# Densities of states near the Fermi level for crystals that contain palladium

This page collects calculated densities of states near the Fermi level for 6 crystals that contain palladium. The calculations used rSCAN as implemented in Quantum ESPRESSO 7.5. Before these calculations, all structures had been relaxed with PBE. Unlike the other columns, the mean atomic mass needs no calculation and follows from the formula.

```
crystal           mean atomic mass (u)  DOS within 0.2 eV of the Fermi level (states/eV per atom)
Co3PdSi4 (R3)                    49.44                                                        0.4
NiPd (R-3m)                      82.56                                                        0.9
NiPd (CsCl type)                 82.56                                                        1.1
NiPd (C2/m)                      82.56                                                        1.3
ZnPd (P4/mmm)                    85.90                                                        0.2
FeNiPdPt (Pmmm)                 104.01                                                        0.6
```

The highest density of states near the Fermi level in the table belongs to NiPd (C2/m) (1.3 states/eV per atom), the lowest to ZnPd (0.2 states/eV per atom). No clear trend connects the mean atomic mass with the density of states near the Fermi level here.